## The density of states near the Fermi level and maximum atomic spin moment of films with (001) faces as calculated

For 10 films with (001) faces, the following table gives the density of states near the Fermi level and maximum atomic spin moment. These values come from calculations with LDA, carried out in SIESTA. It should be kept in mind that the geometries come from a prior relaxation with PBE.

| crystal | crystal structure | film | DOS within 0.2 eV of the Fermi level (states/eV per atom) | max. spin moment of an atom (μB) |
|---|---|---|---|---|
| MnFe2CoNi2(001) | P2/m | 6.1 Å | 0.89 | 3.1 |
| Fe2Au3(001) | – | 10 Å, Fe at the surface | 1.28 | 3.1 |
| MnS2(001) | Pa-3 | 11.0 Å | 0.80 | 3.1 |
| Fe(001) | bcc | 9.9 Å | 1.21 | 3.1 |
| Fe2Ni3(001) | Immm | 19.0 Å | 0.97 | 2.7 |
| MnB(001) | Pnma | 6.2 Å | 0.84 | 2.5 |
| MnP(001) | Pnma | 5.8 Å | 0.87 | 2.2 |
| Co3Ir2(001) | Immm | 6.5 Å | 1.80 | 1.6 |
| Ni3Pt(001) | C2/m | 8.5 Å | 1.84 | 0.8 |
| CoAs(001) | Pnma | 11.7 Å | 0.53 | 0.0 |

No clear trend emerges when the maximum atomic spin moment is set against the density of states near the Fermi level for the crystals listed here. Among the crystals in the table, 4 contain iron. Their mean maximum atomic spin moment is 3.0 μB, whereas the mean for the others is 1.7 μB.